### Density, density of states near the Fermi level and volume per atom in crystals that contain hafnium, calculated values

Calculated data: density, density of states near the Fermi level and volume per atom of 10 crystals that contain hafnium. Method: PBEsol. Program: VASP. The mean atomic mass is given for reference. It follows directly from the formula.

```
crystal           mean atomic mass (u)  density (g/cm³)  DOS within 0.2 eV of the Fermi level (states/eV per atom)  volume per atom (Å³)
HfSn (R-3m)                      148.6            11.43                                                       0.73                  21.6
HfIn (CsCl type)                 146.7            11.55                                                       1.26                  21.1
Hf2CoCu (P4/mmm)                 119.9            12.78                                                       0.82                  15.6
HfTeO (P3m1)                     107.4             9.19                                                       0.35                  19.4
Zr3Hf3N4 (Cm)                     86.5            10.36                                                       0.46                  13.9
ZrHf3CN3 (Pm)                     85.1            12.09                                                       0.27                  11.7
Zr2HfRuN2 (Amm2)                  81.7             9.48                                                       0.67                  14.3
HfNi2Si (Pmma)                    81.0            10.16                                                       0.54                  13.2
ZrHfTiS6 (P3m1)                   56.7             5.38                                                       0.35                  17.5
CaHfB4C4 (P4/m)                   31.0             5.54                                                       0.09                   9.3
```

Mean atomic mass and density of states near the Fermi level tend to rise together. Where the mean atomic mass is higher, the density of states near the Fermi level is mostly higher. Compare HfTeO with Zr2HfRuN2. HfTeO has the higher mean atomic mass (107.4 u against 81.7 u), but its density of states near the Fermi level is lower (0.35 states/eV per atom against 0.67 states/eV per atom).